The effective hole mass and entropy at 298 K shown below were not measured but calculated, with PBEsol in VASP, for 13 crystals of three elements.

| crystal | structure | hole mass (mₑ) | entropy at 298 K (J/(K·mol of atoms)) |
|---|---|---|---|
| CaPb3Te4 | Pm-3m | 0.11 | 51.38 |
| Al3InSb4 | P-43m | 0.15 | 36.01 |
| ZnCdTe2 | R3m | 0.16 | 44.18 |
| Zn4TeSe3 | P-43m | 0.20 | 37.55 |
| CaMg2Sb2 | P-3m1 | 0.20 | 35.88 |
| CdPb3S4 | R-3m | 0.29 | 42.86 |
| ScCuS2 | P3m1 | 0.40 | 28.39 |
| Ca3MgS4 | Pm-3m | 0.44 | 29.01 |
| TiIrSb | half-Heusler | 0.58 | 31.33 |
| TiPtGe | half-Heusler | 0.64 | 30.35 |
| NbFeSb | half-Heusler | 0.93 | 27.83 |
| HfSn3O8 | Immm | 1.56 | 18.92 |
| BaPb3F8 | Pm-3m | 3.58 | 35.91 |

As a rule of thumb for this table, a larger effective hole mass mostly comes with a lower entropy at 298 K, even if not every pair of crystals follows it. The comparison of BaPb3F8 with ScCuS2 goes against the trend. Although BaPb3F8 has the larger effective hole mass of the two, 3.58 mₑ rather than 0.40 mₑ, its entropy at 298 K is higher: 35.91 J/(K·mol of atoms) against 28.39 J/(K·mol of atoms). Among the crystals listed, 3 contain tellurium. Their entropy at 298 K averages 44.37 J/(K·mol of atoms), compared with 31.65 J/(K·mol of atoms) for the others.